## Maximum gap near the Fermi level and defect formation energy in a set of silicon interstitials

Here we look at 13 silicon interstitials. Their maximum gap near the Fermi level and defect formation energy were calculated with PBE, using VASP, and are given in the table.

| crystal | crystal structure | defect | max. gap near the Fermi level (eV) | defect formation energy (eV) |
|---|---|---|---|---|
| HfPtSi | half-Heusler | Si interstitial, cell of 25 atoms | 0.2 | 3.306 |
| SiGe | Cm | Si interstitial, cell of 37 atoms | 0.3 | 3.480 |
| SiC | P6_3mc | Si interstitial, +1.2% biaxial strain in the (0001) plane, cell of 33 atoms | 0.3 | 9.151 |
| Si | I4_1/amd | Si interstitial, +1% biaxial strain in the (001) plane, cell of 33 atoms | 0.5 | 3.672 |
| ZnSiN2 | P3m1 | Si interstitial, cell of 37 atoms | 0.5 | 3.469 |
| Ga2SiO5 | Pnma | Si interstitial, cell of 33 atoms | 0.9 | 4.196 |
| SiGe5N8 | I-4 | Si interstitial, cell of 29 atoms | 1.1 | 5.719 |
| SiGeS4 | I-4 | Si interstitial, cell of 31 atoms | 1.1 | 1.939 |
| Zr2SiGeO8 | I-4 | Si interstitial, cell of 25 atoms | 1.3 | 4.595 |
| SiGeN2O | Cm | Si interstitial, cell of 31 atoms | 1.3 | 3.343 |
| SiS2 | I-42d | Si interstitial, cell of 31 atoms | 1.4 | 3.084 |
| Si5GeN8 | Pm | Si interstitial, cell of 29 atoms | 1.6 | 5.377 |
| Si3Ge3N8 | R3 | Si interstitial, cell of 29 atoms | 1.7 | 6.654 |

In this table we could not see any clear relation between the maximum gap near the Fermi level and the defect formation energy. Looking at the maximum gap near the Fermi level, the two ends are the Si interstitial in Si3Ge3N8 (1.7 eV) and the Si interstitial in HfPtSi (0.2 eV). Every defect is neutral, and the energies count atoms as coming from or going to the pure elements.